### Calculated values: maximum atomic spin moment and density of states near the Fermi level of point defects in crystals that contain cobalt

Listed here are 6 point defects in crystals that contain cobalt together with their maximum atomic spin moment and density of states near the Fermi level. All values were obtained from RPBE calculations carried out in SIESTA. The calculations start from structures previously relaxed with PBE.

| crystal | crystal structure | defect | max. spin moment of an atom (μB) | DOS within 0.4 eV of the Fermi level (states/eV per atom) |
|---|---|---|---|---|
| CoRh | R-3m | Co-on-Rh antisite, cell of 32 atoms | 1.95 | 1.33 |
| Co2Cu | I4/mmm | Cu vacancy, cell of 26 atoms | 1.69 | 1.01 |
| Fe3Co4Ni5 | Pmmm | 20% Ga | 2.71 | 0.88 |
| CaCo2As2 | I4/mmm | Ca vacancy, cell of 24 atoms | 0.61 | 0.66 |
| CoPtO2 | R-3m | 25% Fe, −2.25% biaxial strain in the (0001) plane | 0.85 | 0.44 |
| AlFeCo2 | P4/mmm | 12.5% Ge | 2.89 | 0.41 |

Knowing the density of states near the Fermi level of a crystal in this table gives little indication of its maximum atomic spin moment. The largest maximum atomic spin moment belongs to AlFeCo2 with 12.5% Ge (2.89 μB), the smallest to the Ca vacancy in CaCo2As2 (0.61 μB).